# Computed work function and density of states near the Fermi level across films with (100) faces

The following values of work function and density of states near the Fermi level were calculated for 8 films with (100) faces with AM05, using SIESTA. Prior to these calculations, the structures were relaxed with PBEsol.

```
crystal        crystal structure   film  work function (eV)  DOS within 0.2 eV of the Fermi level (states/eV per atom)
PdPtGe2(100)              Pmn2_1  3.7 Å                 4.8                                                      0.423
CoCu(100)                   C2/m  4.0 Å                 4.7                                                      0.930
NiPdSi2(100)              Pmn2_1  5.1 Å                 4.4                                                      0.378
InNi2Sb(100)              Pmn2_1  5.7 Å                 4.3                                                      0.622
Fe3Ni2(100)                 C2/m  5.7 Å                 4.2                                                      1.117
LuNi2B2C(100)             I4/mmm  5.1 Å                 3.9                                                      0.511
NbMo(100)                   Cmmm  6.4 Å                 3.2                                                      1.875
La3Sc(100)                  Imm2  5.4 Å                 2.0                                                      1.750
```

- NbMo(100) shows the highest density of states near the Fermi level, 1.875 states/eV per atom, while NiPdSi2(100) shows the lowest density of states near the Fermi level, 0.378 states/eV per atom.
- Where the work function is larger, the density of states near the Fermi level is usually lower.
- The tendency does not hold for CoCu(100) and LuNi2B2C(100). Although CoCu(100) has the larger work function, 4.7 eV compared with 3.9 eV, its density of states near the Fermi level of 0.930 states/eV per atom is higher than the 0.511 states/eV per atom of LuNi2B2C(100).
- The 4 crystals that contain nickel have a mean density of states near the Fermi level of 0.657 states/eV per atom, the others one of 1.244 states/eV per atom.